The lattice parameters a given here for 8 crystals of the CsCl type that contain oxygen were obtained by calculation, using LDA as implemented in VASP 6.6.1. The column with the mean atomic mass is derived from the formula of each crystal rather than calculated.

\begin{tabular}{lrr}
\hline
crystal & mean atomic mass (u) & a (Å) \\
\hline
MgO & 20 & 2.58 \\
CaO & 28 & 2.85 \\
FeO & 36 & 2.58 \\
ZnO & 41 & 2.62 \\
SrO & 52 & 3.05 \\
SnO & 67 & 3.05 \\
SmO & 83 & 2.98 \\
PbO & 112 & 3.13 \\
\hline
\end{tabular}

Looking at the lattice parameter a and the mean atomic mass side by side, the two tend to rise together. Compare SrO with SmO. Although SrO has the larger lattice parameter a (3.05 Å, against 2.98 Å for SmO), its mean atomic mass of 52 u is lower than the 83 u of SmO. Consider MgO 2.58 Å, CaO 2.85 Å, SrO 3.05 Å. Here a single element moves down its group, and the lattice parameter a goes up with every step.